We report mean nearest-neighbour distance and surface energy of 7 films that contain tantalum, all computed with SevenNet-l3i5 using SevenNet.

```
crystal	crystal structure	film	mean nearest-neighbour distance (Å)	surface energy (J/m²)
TiTaRu2(110)	Heusler	4.4 Å	2.51	1.86
Hf2TaC3(10-10)	P-3m1	11.1 Å	2.18	3.40
TiTaAl4(010)	Amm2	7.8 Å	2.75	1.68
TaNbW2Mo2(010)	Amm2	4.5 Å	2.69	2.50
TaNb3N4(11-20)	P-6m2	4.5 Å	2.07	1.70
Ta2Mo2CN(100)	I-4m2	4.3 Å	2.10	1.74
TaCo3(0001)	R-3m	16.4 Å	2.49	1.98
```

The surface energy ranges from 1.68 J/m² for TiTaAl4(010) to 3.40 J/m² for Hf2TaC3(10-10). Across the table, the mean nearest-neighbour distance gives little indication of the surface energy.